### Table: density of states near the Fermi level and Fermi velocity of crystals that contain copper

The table below lists the density of states near the Fermi level and Fermi velocity of 9 crystals that contain copper, calculated with HSE06 in the unnamed plane-wave code. The crystal structures had been relaxed with PBEsol before these calculations were carried out. Note the mean atomic mass column: it comes straight from the formula rather than from the calculations.

| crystal | DOS within 0.2 eV of the Fermi level (states/eV per atom) | mean atomic mass (u) | mean Fermi velocity (×10⁵ m/s) |
|---|---|---|---|
| Cu2Rh (Immm) | 0.64 | 76.67 | 4.482 |
| Cu2Ru (Immm) | 0.60 | 76.05 | 5.644 |
| CuO (P4_2/mmc) | 0.37 | 39.77 | 4.148 |
| NiCu2Ag (P4mm) | 0.32 | 73.41 | 7.696 |
| Cu2AuSn (P3m1) | 0.28 | 110.69 | 10.461 |
| Cu2AgPt (P4mm) | 0.25 | 107.51 | 10.701 |
| Cu2Ag (Immm) | 0.22 | 78.32 | 12.728 |
| AlCu2Ag (P4mm) | 0.22 | 65.49 | 12.349 |
| Cu3Au (Pmm2) | 0.21 | 96.90 | 11.591 |

On the whole, the Fermi velocity is lower where the density of states near the Fermi level is higher. Compare Cu2Ag with Cu3Au: Cu2Ag has the higher density of states near the Fermi level (0.22 states/eV per atom against 0.21 states/eV per atom) but the higher Fermi velocity (12.728 ×10⁵ m/s against 11.591 ×10⁵ m/s). Of the crystals in the table, Cu2Rh has the highest density of states near the Fermi level (0.64 states/eV per atom) and Cu3Au the lowest density of states near the Fermi level (0.21 states/eV per atom). Of the crystals in the table, 4 contain silver. Their mean density of states near the Fermi level is 0.25 states/eV per atom, whereas that of the rest is 0.42 states/eV per atom.